# Point defects in crystals that contain indium: substitution energy and distance to the site's neighbours

For each of 8 point defects in crystals that contain indium, the table shows the substitution energy and distance to the site's neighbours. These figures were computed with MACE-MPA-0+D3(BJ), using MACE.

| crystal | crystal structure | defect | substitution energy (eV) | mean distance to neighbours (Å) |
|---|---|---|---|---|
| Al3InO6 | R3 | Zr-doped, cell of 40 atoms | 0.2 | 2.114 |
| GaInN2 | R3m | Sn-doped, cell of 28 atoms | 1.0 | 2.120 |
| AlGaInN3 | Cm | Cd-doped, cell of 36 atoms | 1.5 | 2.183 |
| Sc4InN5 | C2/m | O-doped, cell of 30 atoms | −3.0 | 2.293 |
| GaInSe2 | P-6m2 | Si-doped, cell of 32 atoms | 0.8 | 2.416 |
| In5AgSe4S4 | P-42m | Zn-doped, cell of 28 atoms | 0.2 | 2.428 |
| InSe | P6_3/mmc | Zn-doped, cell of 32 atoms | 0.4 | 2.548 |
| InP | zinc blende | Hg-doped, cell of 32 atoms | 0.8 | 2.567 |

Sorted by substitution energy, the crystals show no orderly pattern in their distances to the site's neighbours.

The defects are neutral. Their energies are for atoms exchanged with the pure elements.